Calculated density of states near the Fermi level and defect formation energy of point defects in crystals that contain tantalum

For 12 point defects in crystals that contain tantalum, the table reports the density of states near the Fermi level and defect formation energy. All entries come from r2SCAN+D3(BJ) calculations that we run in GPAW.

| crystal | crystal structure | defect | DOS within 0.4 eV of the Fermi level (states/eV per atom) | defect formation energy (eV) |
|---|---|---|---|---|
| TaSnSe4 | P-3m1 | Sn interstitial, cell of 25 atoms | 0.272 | 0.8 |
| TaMoSe4 | P-6m2 | Ta interstitial, cell of 25 atoms | 0.292 | 1.5 |
| TaWSe2S2 | P-6m2 | Ta vacancy, cell of 23 atoms | 0.360 | 5.9 |
| Ta2WMoS8 | Pmm2 | Ta vacancy (site 1 of 2), cell of 23 atoms | 0.430 | 6.6 |
| HfTaTe4 | P-3m1 | Hf vacancy, cell of 23 atoms | 0.585 | 4.6 |
| Ta2Se | P4/nmm | B interstitial, cell of 25 atoms | 0.524 | 1.0 |
| TaSnS4 | P-3m1 | Sn vacancy, cell of 23 atoms | 0.633 | 5.7 |
| TaMoS4 | P-6m2 | Ta-on-Mo antisite, cell of 24 atoms | 0.449 | -0.7 |
| TaSe2 | P6_3/mmc | Ta vacancy (site 2 of 2), cell of 35 atoms | 0.504 | 1.7 |
| TiTa2MoS8 | Pmm2 | Mo-on-Ta antisite (site 2 of 2), cell of 24 atoms | 0.545 | 0.7 |
| TaWTeS3 | P3m1 | W vacancy, cell of 23 atoms | 0.493 | 3.3 |
| TaMoSe2S2 | R3m | Se vacancy (next to 3 Ta), cell of 23 atoms | 0.189 | 2.4 |

Across the table, the density of states near the Fermi level gives no clear indication of the defect formation energy. The defect formation energy ranges from -0.7 eV for the Ta-on-Mo antisite in TaMoS4 to 6.6 eV for the Ta vacancy in Ta2WMoS8.

The defects here are neutral. Their energies assume that atoms are exchanged with the pure elements.